Comparison of indium-doped crystals by distance to the site's neighbours and change in volume per atom

Listed are 16 indium-doped crystals together with their distance to the site's neighbours and change in volume per atom. The numbers come from calculations with PET-OMat-S, run in UPET 0.3.1.

```
crystal     crystal structure                      defect  mean distance to neighbours (Å)  change in volume (%)
Ge                    diamond  In-doped, cell of 32 atoms                            2.621                 1.524
GeO2                     Pbcn  In-doped, cell of 24 atoms                            2.123                 5.149
CaTiGeO5                 C2/c  In-doped, cell of 32 atoms                            2.152                 3.171
NaPd3                  I4/mmm  In-doped, cell of 32 atoms                            2.877                 1.392
CaPtB2O6                  R-3  In-doped, cell of 40 atoms                            2.173                 1.883
SnSb                rock salt  In-doped, cell of 32 atoms                            3.139                 0.411
Pb4Se3S                 Pm-3m  In-doped, cell of 32 atoms                            3.003                -0.878
ZnAlGaO4                 Imma  In-doped, cell of 28 atoms                            2.111                 3.736
TaN                  P6_3/mmc  In-doped, cell of 32 atoms                            2.368                 1.221
ZnCu2GeS4               I-42m  In-doped, cell of 40 atoms                            2.524                 1.667
WSi2                   P6_222  In-doped, cell of 27 atoms                            2.729                 2.512
ZnSe                   P6_3mc  In-doped, cell of 36 atoms                            2.655                 2.039
CoSi2                fluorite  In-doped, cell of 48 atoms                            2.668                 3.748
Ti3TaSi3Ge               Pmm2  In-doped, cell of 32 atoms                            2.885                 1.202
Cd4Se3S                 P-43m  In-doped, cell of 32 atoms                            2.630                 0.509
AuPt                   P4/mmm  In-doped, cell of 24 atoms                            2.911                 0.691
```

The largest distance to the site's neighbours in the table belongs to In-doped SnSb, at 3.139 Å. At the other end, In-doped ZnAlGaO4 has the smallest distance to the site's neighbours, at 2.111 Å. Looking down the table, you will see that a smaller change in volume per atom mostly comes with a larger distance to the site's neighbours, although not in every case. Compare In-doped WSi2 with In-doped TaN. The distance to the site's neighbours is 2.729 Å for In-doped WSi2 and 2.368 Å for In-doped TaN, so In-doped WSi2 has the larger distance to the site's neighbours. Even so, its change in volume per atom is larger: 2.512 % against 1.221 %. The same kind of exception appears for In-doped CoSi2 and In-doped CaPtB2O6. The distance to the site's neighbours of In-doped CoSi2 is larger (2.668 Å against 2.173 Å for In-doped CaPtB2O6), and still its change in volume per atom is larger, with 3.748 % compared with 1.883 %.